**Calculated mean nearest-neighbour distance, minimum direct gap and density of crystals that contain oxygen**

Listed below are the mean nearest-neighbour distance, minimum direct gap and density of 18 crystals that contain oxygen. All values are calculated, with PBEsol+D3(BJ) as the method and GPAW 26.7.0 as the program.

<table>
<tr><th>crystal</th><th>mean nearest-neighbour distance (Å)</th><th>minimum direct gap (eV)</th><th>density (g/cm³)</th></tr>
<tr><td>LiAlO2 (R-3m)</td><td>1.957</td><td>6.60</td><td>3.436</td></tr>
<tr><td>AlHO2 (Pnnm)</td><td>1.384</td><td>6.16</td><td>3.612</td></tr>
<tr><td>MgO (rock salt)</td><td>2.090</td><td>4.89</td><td>3.666</td></tr>
<tr><td>Al2O3 (R3m)</td><td>1.865</td><td>4.09</td><td>3.731</td></tr>
<tr><td>LiAlO2 (P6_3/mmc)</td><td>1.807</td><td>3.86</td><td>2.802</td></tr>
<tr><td>LaAlO3 (cubic perovskite)</td><td>2.033</td><td>3.53</td><td>6.705</td></tr>
<tr><td>GeO2 (P3_121)</td><td>1.767</td><td>3.26</td><td>4.394</td></tr>
<tr><td>Ga2O3 (R-3c)</td><td>1.953</td><td>2.80</td><td>6.311</td></tr>
<tr><td>AlAgO2 (P6_3/mmc)</td><td>1.955</td><td>2.69</td><td>6.409</td></tr>
<tr><td>Lu2O3 (R3m)</td><td>2.142</td><td>2.58</td><td>9.565</td></tr>
<tr><td>GeO2 (Fd-3m)</td><td>1.733</td><td>2.48</td><td>2.711</td></tr>
<tr><td>LiO (P6_3/mmc)</td><td>1.782</td><td>2.28</td><td>2.397</td></tr>
<tr><td>MgSnO2 (I4mm)</td><td>2.047</td><td>2.04</td><td>4.404</td></tr>
<tr><td>GaInO3 (R-3)</td><td>1.999</td><td>1.96</td><td>6.945</td></tr>
<tr><td>B6O (R-3m)</td><td>1.567</td><td>1.88</td><td>2.670</td></tr>
<tr><td>SnO2 (Fd-3m)</td><td>1.907</td><td>1.74</td><td>2.931</td></tr>
<tr><td>GeO2 (rutile)</td><td>1.886</td><td>1.57</td><td>6.173</td></tr>
<tr><td>LaLuO3 (cubic perovskite)</td><td>2.259</td><td>1.34</td><td>8.271</td></tr>
</table>

Within this set of crystals, the minimum direct gap gives no reliable indication of the density.